## Table of density of states near the Fermi level and net spin moment per atom for sheets that contain vanadium

We calculated the density of states near the Fermi level and net spin moment per atom of 6 sheets that contain vanadium. The method was LDA, and the program was GPAW 26.7.0. The results are in the table.

```
crystal   DOS within 0.2 eV of the Fermi level (states/eV per atom)  net moment per atom (μB)
VS2                                                             0.8                     0.000
HfVSeS3                                                         0.6                     0.060
VPtSn2S8                                                        0.3                     0.083
TiVP2S6                                                         0.3                     0.100
ZrVP2Cl2                                                        0.7                     0.152
VTeSe                                                           0.7                     0.257
```

The largest net spin moment per atom belonged to VTeSe. It came to 0.257 μB. The smallest belonged to VS2, at 0.000 μB. We looked for a link between net spin moment per atom and density of states near the Fermi level. The table showed none that was clear.